# Lattice parameter a and lattice parameter b across crystals of space group Pm that contain gallium

What follows is a table of 8 crystals of space group Pm that contain gallium. The lattice parameter a and lattice parameter b in it were calculated at the r2SCAN+D3(BJ) level with the unnamed plane-wave code.

| crystal | a (Å) | b (Å) |
|---|---|---|
| Zr3TiAl3Ga | 5.9495 | 2.971 |
| Ga3AlN4 | 5.1234 | 3.154 |
| GaIn3S4 | 6.5845 | 3.788 |
| GaIn3Se2S2 | 6.7117 | 3.863 |
| GaIn3Se3S | 6.7803 | 3.913 |
| Ga2Bi2Te3S3 | 6.9478 | 3.933 |
| GaIn3Se4 | 6.8578 | 3.949 |
| Ga4Te3Se | 6.9148 | 4.001 |

- The largest lattice parameter a in the table belongs to Ga2Bi2Te3S3 (6.9478 Å). The smallest belongs to Ga3AlN4 (5.1234 Å).
- Looking down the columns, crystals with a larger lattice parameter b usually also show a larger lattice parameter a.
- For Ga3AlN4 and Zr3TiAl3Ga, the lattice parameter b is 3.154 Å and 2.971 Å, and the lattice parameter a is 5.1234 Å and 5.9495 Å. Here the crystal with the larger lattice parameter b has the smaller lattice parameter a, against the tendency.
- If you take the 4 entries that contain selenium, their lattice parameter a averages 6.8162 Å. For the others the average is 6.1513 Å.